The Young's modulus, longitudinal speed of sound, Poisson's ratio and minimum optical phonon frequency of crystals of four elements

This table covers 11 crystals of four elements. Their Young's modulus, longitudinal speed of sound, Poisson's ratio and minimum optical phonon frequency were obtained from calculations with MACE-MPA-0 in MACE 0.3.16.

```
crystal,structure,Young's modulus (GPa),longitudinal speed of sound (km/s),Poisson's ratio,min. optical phonon at Γ (cm⁻¹)
Sr2HfGeO6,Fm-3m,250,6.6,0.25,-95.4
MnFe2Ni7Pd2,Pmm2,231,5.8,0.29,95.1
ZrHfCoP,P2_1/m,172,5.0,0.30,87.2
ScPb2AsO6,P4/mmm,170,5.3,0.29,-238.1
ZrSiN2O,Cm,128,6.5,0.26,126.8
Li4CoCuO4,P2/m,118,6.3,0.26,103.3
Lu2ScAlO6,C2/m,107,5.4,0.40,-78.2
Si3Ge2Sn3C4,Cm,90,5.2,0.35,72.5
NaLaSO,P4/nmm,78,4.8,0.29,57.5
Mg3TeSeS,Imm2,46,4.8,0.34,57.6
CsLuCdS3,Cmcm,36,2.9,0.24,32.5
```

The minimum optical phonon frequency is highest for ZrSiN2O, with 126.8 cm⁻¹, and lowest for ScPb2AsO6, with -238.1 cm⁻¹. Knowing the longitudinal speed of sound of one of these crystals gives little indication of its minimum optical phonon frequency.

Following common practice, the table gives imaginary phonon frequencies as negative numbers. A structure with such a frequency is not stable in the form shown.